# Table of surface energy and work function for films that contain niobium

This table gives the surface energy and work function for 9 films that contain niobium. The values come from calculations with PBEsol, done in VASP.

| crystal | crystal structure | film | surface energy (J/m²) | work function (eV) |
|---|---|---|---|---|
| TaNb3O8(100) | Cmmm | 6.9 Å | 0.92 | 4.0 |
| NbSb2(110) | C2/m | 10.0 Å | 1.27 | 4.7 |
| NbCd3(111) | Cu3Au type | 7.3 Å | 1.53 | 4.2 |
| NbAs(110) | I4_1md | 7.3 Å | 2.17 | 4.1 |
| NbP(110) | I4_1md | 10.6 Å | 2.51 | 3.9 |
| TaNbN(100) | P4/nmm | 7.8 Å | 2.67 | 3.7 |
| NbH(001) | I4/mmm | 5.9 Å | 2.72 | 3.9 |
| Nb2AsP(010) | Imm2 | 5.1 Å | 2.79 | 4.5 |
| TaNbW2Mo2(010) | Amm2 | 4.5 Å | 3.02 | 4.6 |

The surface energy is highest for TaNbW2Mo2(010), with 3.02 J/m². It is lowest for TaNb3O8(100), with 0.92 J/m². For these crystals, the work function and the surface energy appear unrelated.